Longitudinal speed of sound and minimum optical phonon frequency calculated for crystals that contain silicon

For 17 crystals that contain silicon, the longitudinal speed of sound and minimum optical phonon frequency were obtained from PET-OMAD-S+D3(BJ) calculations in UPET and are collected in the following table.

| crystal | structure | longitudinal speed of sound (km/s) | min. optical phonon at Γ (cm⁻¹) |
|---|---|---|---|
| HfSi7C8 | Pm | 9.1 | 92 |
| NaAlSi2N4 | I-4 | 9.4 | 245 |
| HfSiC2 | P6_3mc | 5.8 | 48 |
| Zn2SiGeAs4 | I-4 | 5.0 | 67 |
| Mg2SiSe4 | spinel | 5.1 | 68 |
| TiSi3C4 | P3m1 | 10.0 | 121 |
| Zr3Si3N8 | C2 | 7.4 | 115 |
| SiGePbN4 | Pm | 5.7 | 42 |
| TiSiC2 | P6_3mc | 8.9 | 101 |
| Hf2SiN4 | I-42d | 6.0 | 98 |
| ZrSi7C8 | Pm | 10.0 | 109 |
| LiAlSi2N4 | I-4 | 10.4 | 357 |
| W2MoSi6 | C222 | 6.9 | 151 |
| Zn2SiGeSb4 | I-4 | 4.1 | 51 |
| Zr2SiN4 | I-42d | 7.5 | 130 |
| SiGe5N8 | I-4 | 7.9 | 148 |
| Si7SnC8 | Pm | 10.2 | 118 |

- Of all entries, LiAlSi2N4 shows the highest longitudinal speed of sound (10.4 km/s) and Zn2SiGeSb4 the lowest (4.1 km/s).
- A higher longitudinal speed of sound is generally accompanied by a higher minimum optical phonon frequency, although the trend is not strict.
- A deviation is observed for ZrSi7C8 compared with W2MoSi6. Its longitudinal speed of sound is higher (10.0 km/s against 6.9 km/s), but its minimum optical phonon frequency (109 cm⁻¹) is lower than that of W2MoSi6 (151 cm⁻¹).
- Likewise, HfSi7C8 has a higher longitudinal speed of sound than Zr3Si3N8 (9.1 km/s and 7.4 km/s, respectively), yet the minimum optical phonon frequency of HfSi7C8 is lower (92 cm⁻¹ compared with 115 cm⁻¹).
- Averaged over the 4 crystals that contain germanium, the longitudinal speed of sound is 5.7 km/s. For the rest of the table, the average is 8.2 km/s.
- Nearly the same longitudinal speed of sound is calculated for LiAlSi2N4 (10.4 km/s) and Si7SnC8 (10.2 km/s), while the values of the minimum optical phonon frequency, 357 cm⁻¹ and 118 cm⁻¹, are clearly different.